## Calculated effective hole mass and band gap of crystals of four elements

The table lists the effective hole mass and band gap of 19 crystals of four elements. All values were calculated with SCAN in VASP 6.6.1. The geometry of each crystal was relaxed beforehand, using PBEsol.

```
crystal	structure	hole mass (mₑ)	band gap (eV)
ScFeSb2O6	R3m	1.280	1.8
Y2ScAlN4	R3m	0.428	0.6
Al3GaSb2As2	Cmm2	0.188	0.6
Na2MoSnO6	R-3	3.084	2.7
NbGaPb2O6	P4/mmm	0.489	1.5
Hf2SiGeO8	Pm	1.786	3.1
Al2BAsN4	Cm	1.021	0.9
Al2In4SbP5	Pm	0.216	0.6
Hf2GeSnO8	Cmmm	1.748	2.5
B7As2P3N2	Imm2	0.300	0.3
Sn4TeSeS6	R3m	0.803	0.4
TiSn2Pb3O9	Pm	0.838	2.3
MgCd4Te2Se3	R3m	0.279	0.7
GaInAsP	Cm	0.113	0.4
V4Co4SiGe3	P-43m	1.322	0.9
Zn3GaBN4	Cc	0.953	0.9
Al2Ga3As2P3	R3m	0.247	1.5
GaInBi2O6	P-6m2	1.332	1.5
Ba2SrZr3O9	Pmm2	1.427	3.8
```

Of all crystals in the table, Na2MoSnO6 has the largest effective hole mass, at 3.084 mₑ. The smallest effective hole mass belongs to GaInAsP, at 0.113 mₑ. The table shows a link between the two properties. A larger effective hole mass mostly comes with a larger band gap.

Sn4TeSeS6 and Al2Ga3As2P3 go against this tendency. The effective hole mass of Sn4TeSeS6 is larger, 0.803 mₑ against 0.247 mₑ. Yet its band gap is smaller, 0.4 eV against 1.5 eV. Among the crystals, 8 contain oxygen. Their mean effective hole mass is 1.498 mₑ, against 0.534 mₑ for the rest.